What follows is a set of 18 films with (110) faces, with the surface energy and work function of each worked out by calculation with PBE in CP2K.

| crystal | crystal structure | film | surface energy (J/m²) | work function (eV) |
|---|---|---|---|---|
| W(110) | bcc | 11.3 Å | 3.358 | 4.76 |
| W2MoSi6(110) | Fmmm | 5.9 Å | 2.426 | 4.92 |
| Ta(110) | bcc | 11.7 Å | 2.418 | 4.94 |
| Nb3W(110) | Fm-3m | 6.9 Å | 2.385 | 4.74 |
| TiTaRu2(110) | Heusler | 8.8 Å | 2.216 | 4.62 |
| WSiGe(110) | I4mm | 9.2 Å | 1.924 | 4.42 |
| TiPtGe(110) | half-Heusler | 8.5 Å | 1.912 | 4.28 |
| Hf2NiRu(110) | Heusler | 11.4 Å | 1.774 | 4.11 |
| WMoN2(110) | I4mm | 8.0 Å | 1.746 | 3.71 |
| Sc2Ta2GaAs(110) | F222 | 4.5 Å | 1.536 | 3.84 |
| HfPd2(110) | I4/mmm | 4.8 Å | 1.526 | 4.13 |
| YGe(110) | Cmcm | 12.0 Å | 1.495 | 2.34 |
| Hf3TiCN3(110) | P4mm | 6.8 Å | 1.486 | 2.55 |
| Zr2HfTi2N5(110) | I4/mmm | 4.5 Å | 1.379 | 2.31 |
| ScAg(110) | CsCl type | 9.6 Å | 1.137 | 3.55 |
| YAuPb(110) | half-Heusler | 7.1 Å | 1.032 | 4.04 |
| Li2MgCd(110) | Heusler | 9.5 Å | 0.650 | 3.49 |
| GePb(110) | zinc blende | 9.1 Å | 0.510 | 4.37 |

Where the surface energy is higher, the work function is usually larger as well. One pair that breaks the pattern is WMoN2(110) and GePb(110). Although WMoN2(110) has a higher surface energy (1.746 J/m², compared with 0.510 J/m² for GePb(110)), its work function is smaller (3.71 eV, compared with 4.37 eV). The 5 crystals that contain tungsten have a mean surface energy of 2.368 J/m², against 1.467 J/m² for the rest.